### Calculated maximum atomic spin moments for crystals of space group R-3 that contain oxygen

We use VASP with LAK to calculate the maximum atomic spin moments of 9 crystals of space group R-3 that contain oxygen. The table shows the results. The calculations use crystal structures that we relax beforehand with PBEsol. We obtain the mean atomic mass from the formula, not from the calculations.

```
crystal    max. spin moment of an atom (μB)  mean atomic mass (u)
AlRuBi2O6                              0.76                 64.20
CaLu2CrO6                              2.06                 53.80
WMo3O8                                 2.12                 49.97
CaLa2FeO6                              1.90                 46.97
MnSnO3                                 4.52                 44.33
Fe3TeO6                                3.74                 39.11
Mn3TeO6                                4.54                 38.84
TiFeO3                                 3.76                 30.34
MnBO3                                  4.41                 22.75
```

Most crystals follow one pattern here: the higher the mean atomic mass, the smaller the maximum atomic spin moment. MnSnO3 does not follow this trend. Its mean atomic mass is higher than that of TiFeO3 (44.33 u against 30.34 u), but its maximum atomic spin moment is larger (4.52 μB against 3.76 μB). We find a further exception in Mn3TeO6 and MnBO3. Although Mn3TeO6 has the higher mean atomic mass (38.84 u for Mn3TeO6, 22.75 u for MnBO3), its maximum atomic spin moment of 4.54 μB is larger than the 4.41 μB of MnBO3. Mn3TeO6 has the largest maximum atomic spin moment in the table (4.54 μB), and AlRuBi2O6 has the smallest maximum atomic spin moment (0.76 μB). The mean maximum atomic spin moment is 4.49 μB for the 3 crystals that contain manganese, compared with 2.39 μB for the rest of the table.